## Table: band gaps of crystals that contain zirconium

Here are band gaps for 6 crystals that contain zirconium. None of these are measured. They were calculated with PBE in CP2K 2026.2. Before these calculations, the structures had been relaxed with PBEsol. Mean atomic mass comes from the formula alone. No calculation is needed.

| crystal | structure | mean atomic mass (u) | band gap (eV) |
|---|---|---|---|
| Zr3HfO8 | Pm-3m | 48 | 3.53 |
| ZrCdF6 | R-3m | 40 | 4.46 |
| Zr2SiSnO8 | Cmm2 | 38 | 2.78 |
| SrZrPt4 | F-43m | 160 | 0.00 |
| ZrHfS4 | Pmmn | 66 | 0.80 |
| Zr5Nb | Pmm2 | 92 | 0.00 |

Sort the crystals by mean atomic mass. The band gap then mostly falls along the list. So a higher mean atomic mass tends to go with a smaller band gap. Compare Zr3HfO8 with Zr2SiSnO8. Zr3HfO8 has the higher mean atomic mass: 48 u against 38 u. Its band gap is larger, though: 3.53 eV against 2.78 eV.